**Work function, density of states near the Fermi level, surface energy and mean nearest-neighbour distance across films with (010) faces that contain germanium**

The table below has 20 films with (010) faces that contain germanium in it. The columns are work function, density of states near the Fermi level, surface energy and mean nearest-neighbour distance. None of it is measured. It all comes from r2SCAN runs in the unnamed code.

```json
[
  {"crystal": "NiPdSiGe(010)", "crystal structure": "Pmn2_1", "film": "17.2 Å", "work function (eV)": 4.87, "DOS within 0.2 eV of the Fermi level (states/eV per atom)": 0.4, "surface energy (J/m²)": 1.45, "mean nearest-neighbour distance (Å)": 2.362},
  {"crystal": "NiPd2IrGe2(010)", "crystal structure": "P2_1/m", "film": "7.5 Å", "work function (eV)": 4.85, "DOS within 0.2 eV of the Fermi level (states/eV per atom)": 0.5, "surface energy (J/m²)": 1.63, "mean nearest-neighbour distance (Å)": 2.408},
  {"crystal": "NiPtSiGe(010)", "crystal structure": "P2_1/m", "film": "7.2 Å", "work function (eV)": 4.81, "DOS within 0.2 eV of the Fermi level (states/eV per atom)": 0.5, "surface energy (J/m²)": 1.57, "mean nearest-neighbour distance (Å)": 2.306},
  {"crystal": "CoNiGe2(010)", "crystal structure": "Pmn2_1", "film": "21.3 Å", "work function (eV)": 4.76, "DOS within 0.2 eV of the Fermi level (states/eV per atom)": 0.5, "surface energy (J/m²)": 2.39, "mean nearest-neighbour distance (Å)": 2.324},
  {"crystal": "CoNiSiGe(010)", "crystal structure": "Pmn2_1", "film": "15.8 Å", "work function (eV)": 4.76, "DOS within 0.2 eV of the Fermi level (states/eV per atom)": 0.5, "surface energy (J/m²)": 2.32, "mean nearest-neighbour distance (Å)": 2.291},
  {"crystal": "NiGe(010)", "crystal structure": "Pnma", "film": "8.6 Å", "work function (eV)": 4.74, "DOS within 0.2 eV of the Fermi level (states/eV per atom)": 0.5, "surface energy (J/m²)": 1.63, "mean nearest-neighbour distance (Å)": 2.307},
  {"crystal": "Cu2GeTe3(010)", "crystal structure": "Imm2", "film": "12.6 Å", "work function (eV)": 4.67, "DOS within 0.2 eV of the Fermi level (states/eV per atom)": 0.2, "surface energy (J/m²)": 0.33, "mean nearest-neighbour distance (Å)": 2.527},
  {"crystal": "Pt2SiGe(010)", "crystal structure": "Pmc2_1", "film": "17.9 Å", "work function (eV)": 4.66, "DOS within 0.2 eV of the Fermi level (states/eV per atom)": 0.3, "surface energy (J/m²)": 1.80, "mean nearest-neighbour distance (Å)": 2.409},
  {"crystal": "NiPdGe2(010)", "crystal structure": "Pmn2_1", "film": "11.2 Å", "work function (eV)": 4.64, "DOS within 0.2 eV of the Fermi level (states/eV per atom)": 0.4, "surface energy (J/m²)": 1.58, "mean nearest-neighbour distance (Å)": 2.413},
  {"crystal": "WSiGe(010)", "crystal structure": "Pmmn", "film": "4.0 Å", "work function (eV)": 4.59, "DOS within 0.2 eV of the Fermi level (states/eV per atom)": 1.0, "surface energy (J/m²)": 2.00, "mean nearest-neighbour distance (Å)": 2.558},
  {"crystal": "Rh2SiGe(010)", "crystal structure": "Pmc2_1", "film": "19.3 Å", "work function (eV)": 4.54, "DOS within 0.2 eV of the Fermi level (states/eV per atom)": 0.3, "surface energy (J/m²)": 2.26, "mean nearest-neighbour distance (Å)": 2.383},
  {"crystal": "Ni2SiGe(010)", "crystal structure": "Pmc2_1", "film": "5.7 Å", "work function (eV)": 4.45, "DOS within 0.2 eV of the Fermi level (states/eV per atom)": 0.6, "surface energy (J/m²)": 2.13, "mean nearest-neighbour distance (Å)": 2.255},
  {"crystal": "W2Si3Ge(010)", "crystal structure": "Amm2", "film": "11.5 Å", "work function (eV)": 4.27, "DOS within 0.2 eV of the Fermi level (states/eV per atom)": 0.5, "surface energy (J/m²)": 2.27, "mean nearest-neighbour distance (Å)": 2.541},
  {"crystal": "TiSiGe(010)", "crystal structure": "Fdd2", "film": "4.3 Å", "work function (eV)": 4.18, "DOS within 0.2 eV of the Fermi level (states/eV per atom)": 0.6, "surface energy (J/m²)": 1.61, "mean nearest-neighbour distance (Å)": 2.478},
  {"crystal": "TiNbSiGe(010)", "crystal structure": "Cm", "film": "5.4 Å", "work function (eV)": 4.18, "DOS within 0.2 eV of the Fermi level (states/eV per atom)": 0.6, "surface energy (J/m²)": 1.36, "mean nearest-neighbour distance (Å)": 2.483},
  {"crystal": "ScZrGa2Ge2(010)", "crystal structure": "Amm2", "film": "9.7 Å", "work function (eV)": 4.10, "DOS within 0.2 eV of the Fermi level (states/eV per atom)": 0.4, "surface energy (J/m²)": 1.25, "mean nearest-neighbour distance (Å)": 2.741},
  {"crystal": "HfPtGe2(010)", "crystal structure": "Pmn2_1", "film": "11.5 Å", "work function (eV)": 3.87, "DOS within 0.2 eV of the Fermi level (states/eV per atom)": 0.5, "surface energy (J/m²)": 1.38, "mean nearest-neighbour distance (Å)": 2.607},
  {"crystal": "Ti3CoPd2Ge3(010)", "crystal structure": "Amm2", "film": "11.5 Å", "work function (eV)": 3.86, "DOS within 0.2 eV of the Fermi level (states/eV per atom)": 0.6, "surface energy (J/m²)": 2.05, "mean nearest-neighbour distance (Å)": 2.494},
  {"crystal": "Ti2SiGe(010)", "crystal structure": "C2/m", "film": "3.6 Å", "work function (eV)": 3.85, "DOS within 0.2 eV of the Fermi level (states/eV per atom)": 1.2, "surface energy (J/m²)": 1.68, "mean nearest-neighbour distance (Å)": 2.609},
  {"crystal": "Hf3CoPd2Ge3(010)", "crystal structure": "Amm2", "film": "11.8 Å", "work function (eV)": 3.65, "DOS within 0.2 eV of the Fermi level (states/eV per atom)": 0.5, "surface energy (J/m²)": 2.10, "mean nearest-neighbour distance (Å)": 2.572}
]
```

Put the mean nearest-neighbour distance next to the work function. Mostly, when one goes up, the other goes down. But look at NiPd2IrGe2(010) and Ni2SiGe(010). NiPd2IrGe2(010) has the larger mean nearest-neighbour distance, 2.408 Å against 2.255 Å. Yet its work function is larger: 4.85 eV against 4.45 eV. Same thing with WSiGe(010) and TiSiGe(010). Look at mean nearest-neighbour distance first. WSiGe(010) is at 2.558 Å and TiSiGe(010) is at 2.478 Å, so WSiGe(010) has the larger mean nearest-neighbour distance. Now work function. WSiGe(010) is at 4.59 eV and TiSiGe(010) is at 4.18 eV. So the work function of WSiGe(010) is larger. The mean nearest-neighbour distance runs from 2.255 Å for Ni2SiGe(010) up to 2.741 Å for ScZrGa2Ge2(010).